For 18 films that contain yttrium we calculated the mean nearest-neighbour distance and electron affinity with PBEsol in VASP, and the results are in the table below.

```
crystal          crystal structure                     film  mean nearest-neighbour distance (Å)  electron affinity (eV)
YAuO2(10-10)              P6_3/mmc                   12.2 Å                               2.0525                    3.03
Y2ScN3(001)                      –  15 Å, Sc at the surface                               2.2700                    4.28
YInP2(110)                       –    8 Å, Y at the surface                               2.6132                    3.94
YCuSO(11-20)                   R3m                    7.6 Å                               2.1381                    2.45
YN(001)                  rock salt                    4.9 Å                               2.2471                    2.44
LaLuY2O6(010)                    –   8 Å, Lu at the surface                               2.1498                    1.98
YAlO3(11-20)                  R-3c                    7.9 Å                               1.9286                    2.51
YScO3(11-20)                   R3c                   11.1 Å                               2.0800                    2.22
La2LuYO6(11-20)               P3m1                    3.8 Å                               2.1483                    1.55
Ba2YNbO6(110)                    –    9 Å, O at the surface                               2.1416                    2.96
Y2ScAlN4(11-20)                R3m                    6.5 Å                               2.0591                    2.00
LaYO3(11-20)                 P-3m1                    5.7 Å                               2.2234                    1.45
YScIn2N4(11-20)                  –    7 Å, Y at the surface                               2.0993                    3.02
Y2O3(010)                     Pccn                    6.1 Å                               2.2003                    3.07
YTlS2(11-20)                  R-3m                    5.9 Å                               2.7420                    3.38
YF3(10-10)                   P-3m1                   10.2 Å                               2.2218                    1.86
YCoO3(11-20)                  R-3c                   10.7 Å                               1.9376                    5.11
YNbO4(100)                    P2_1                    5.1 Å                               1.9685                    4.06
```

The largest mean nearest-neighbour distance in the table belongs to YTlS2(11-20) (2.7420 Å), the smallest mean nearest-neighbour distance to YAlO3(11-20) (1.9286 Å). We see no clear connection between the electron affinity and the mean nearest-neighbour distance here.